# Grüneisen parameter, longitudinal speed of sound, Young's modulus and heat capacity at 300 K of crystals that contain fluorine

This table lists the Grüneisen parameter, longitudinal speed of sound, Young's modulus and heat capacity at 300 K of 12 crystals that contain fluorine. We calculate all values with PET-OMAD-S in UPET 0.3.1.

| crystal | Grüneisen parameter at 300 K | longitudinal speed of sound (km/s) | Young's modulus (GPa) | isobaric heat capacity at 300 K (J/(K·mol of atoms)) |
|---|---|---|---|---|
| BaPb3F8 (Pm-3m) | 2.88 | 3.77 | 54.1 | 25 |
| HgF2 (fluorite) | 2.63 | 3.49 | 20.5 | 25 |
| RbKF2 (P4/mmm) | 1.96 | 3.91 | 40.3 | 26 |
| BaAgTeF (P4/nmm) | 1.95 | 3.11 | 42.0 | 25 |
| CaCdF4 (P4/mmm) | 1.93 | 5.47 | 91.4 | 23 |
| KF (rock salt) | 1.72 | 4.63 | 45.1 | 25 |
| Rb2NaRhF6 (Fm-3m) | 1.63 | 4.04 | 58.1 | 23 |
| K2HF (P4/mmm) | 1.39 | 4.38 | 34.1 | 22 |
| ZnPdF6 (R-3) | 0.76 | 3.85 | 64.1 | 21 |
| GaInF6 (R-3) | 0.61 | 3.67 | 61.4 | 21 |
| BeF2 (P3_121) | 0.57 | 4.60 | 47.8 | 17 |
| AlInF6 (R-3) | 0.53 | 4.37 | 77.6 | 20 |

In most cases, a crystal whose heat capacity at 300 K is higher also has a larger Grüneisen parameter. Compare RbKF2 with BaPb3F8: RbKF2 has a higher heat capacity at 300 K (26 J/(K·mol of atoms) against 25 J/(K·mol of atoms)), and still its Grüneisen parameter is smaller (1.96 against 2.88). The Grüneisen parameter ranges from 0.53 for AlInF6 to 2.88 for BaPb3F8.